**Overview of volume per atom, density and formation energy for crystals that contain titanium**

For 15 crystals that contain titanium, the table lists volume per atom, density and formation energy. These are calculated values, obtained with PBE in VASP 6.6.1. The mean atomic mass follows from the formula alone and needs no calculation of this kind.

```
crystal	structure	volume per atom (Å³)	mean atomic mass (u)	density (g/cm³)	formation energy (eV/atom)
TiWSi	P3m1	16.1	86.60	8.9	0.0397
HfTiGe2O8	I-4	10.2	41.63	6.7	-2.3717
TiTa3Si4	Fmmm	15.6	87.88	9.4	-0.3115
Ti3AlC	Pm-3m	14.6	36.52	4.2	-0.6272
Ti4AlW2Sn	R-3m	16.7	88.11	8.8	-0.2088
Ti3Pt3SiGe2	C222	17.6	100.24	9.4	-0.8938
Hf2TiTaN4	Cmmm	11.0	80.23	12.1	-1.5219
TiAlRu2	P4/mmm	14.1	69.25	8.2	-0.7273
Ti2AlRuO6	R3	10.2	31.98	5.2	-2.4258
TiCr2Ge6	C222	14.9	65.29	7.3	-0.0672
Ti2SnO6	C222	21.4	34.49	2.7	-2.4552
TiSiSe4	P2	37.0	65.31	2.9	-0.4651
Hf3TiSi8	C222	15.7	67.33	7.1	-0.5101
TiVCo2Si2	Pmn2_1	12.5	45.47	6.0	-0.7027
HfTi2Si2	I4/mmm	16.6	66.08	6.6	-0.6144
```

The table suggests that the mean atomic mass tends to be higher in crystals whose density is higher, at least as a rule. The trend breaks down for HfTiGe2O8 and TiSiSe4. Although HfTiGe2O8 has the higher density of the two (6.7 g/cm³ and 2.9 g/cm³), its mean atomic mass is lower than that of TiSiSe4 (41.63 u and 65.31 u). TiSiSe4 has heavier atoms than HfTiGe2O8 and yet is less dense. That is entirely down to the space they occupy, a volume per atom of 37.0 Å³ against 10.2 Å³. Of all the crystals here, Hf2TiTaN4 has the highest density (12.1 g/cm³) and Ti2SnO6 the lowest (2.7 g/cm³). The mean density is 4.9 g/cm³ for the 3 crystals that contain oxygen and 7.6 g/cm³ for all the others.